## Crystals that contain aluminium: minimum direct gaps

For 8 crystals that contain aluminium we tabulate the minimum direct gaps. These are computed results, obtained with PBE using SIESTA. Bear in mind that the mean atomic mass is a property of the formula alone and not an output of the calculations. Bear in mind that such calculations say nothing about whether each of these crystals can be made. Some are known only on paper.

```json
[
  {"crystal": "AlF3", "structure": "R-3c", "mean atomic mass (u)": 21, "minimum direct gap (eV)": 7.45},
  {"crystal": "LuScAl2O6", "structure": "P-3m1", "mean atomic mass (u)": 37, "minimum direct gap (eV)": 4.11},
  {"crystal": "Al3Ga5O12", "structure": "P1", "mean atomic mass (u)": 31, "minimum direct gap (eV)": 3.07},
  {"crystal": "TaNbAl2O8", "structure": "I-4", "mean atomic mass (u)": 38, "minimum direct gap (eV)": 2.98},
  {"crystal": "La3AlO6", "structure": "P3m1", "mean atomic mass (u)": 54, "minimum direct gap (eV)": 2.62},
  {"crystal": "YAl2GaN4", "structure": "Cmmm", "mean atomic mass (u)": 34, "minimum direct gap (eV)": 2.05},
  {"crystal": "AlBSbAs", "structure": "R3m", "mean atomic mass (u)": 59, "minimum direct gap (eV)": 1.26},
  {"crystal": "YAlInN3", "structure": "I4mm", "mean atomic mass (u)": 45, "minimum direct gap (eV)": 0.84}
]
```

For the minimum direct gap, the extremes are AlF3 (7.45 eV) and YAlInN3 (0.84 eV), the former being the largest and the latter the smallest. As a general trend, a crystal with a larger minimum direct gap tends to have a lower mean atomic mass. One case running against this is TaNbAl2O8, whose minimum direct gap (2.98 eV) exceeds that of YAl2GaN4 (2.05 eV) while its mean atomic mass (38 u) is higher than that of YAl2GaN4 (34 u).